Ionisation energy and electron affinity for a set of films with (010) faces

The following table presents calculated values of the ionisation energy and electron affinity for 9 films with (010) faces. The calculations were performed in GPAW with PW91. The crystal structures used in these calculations had previously been relaxed with PBEsol.

| crystal | crystal structure | film | ionisation energy (eV) | electron affinity (eV) |
|---|---|---|---|---|
| Si3Ge2Sn(010) | Imm2 | 6.0 Å, H-capped | 4.58 | 3.5 |
| In6Sb2AsP3(010) | Cm | 13.0 Å | 4.71 | 4.0 |
| Al3GaSb3P(010) | Cm | 6.3 Å | 4.87 | 4.8 |
| Nb2AsP(010) | Imm2 | 3.4 Å | 4.89 | 4.8 |
| In3As2P(010) | Imm2 | 6.4 Å | 4.96 | 4.4 |
| OsSe2(010) | Pnnm | 6.0 Å | 5.04 | 4.9 |
| AlGa2InS6(010) | Cm | 7.4 Å | 5.21 | 4.5 |
| Nb2O5(010) | Pmmn | 19.3 Å | 5.85 | 4.9 |
| SnSiO4(010) | Cmmm | 16.1 Å | 7.05 | 5.7 |

Among these crystals, the electron affinity is largest for SnSiO4(010) (5.7 eV) and smallest for Si3Ge2Sn(010) (3.5 eV). On the whole, the electron affinity is larger where the ionisation energy is higher. The tendency does not hold for In3As2P(010) and Al3GaSb3P(010). The ionisation energy is 4.96 eV for In3As2P(010) and 4.87 eV for Al3GaSb3P(010), but the electron affinity of In3As2P(010), 4.4 eV, is smaller than the 4.8 eV of Al3GaSb3P(010).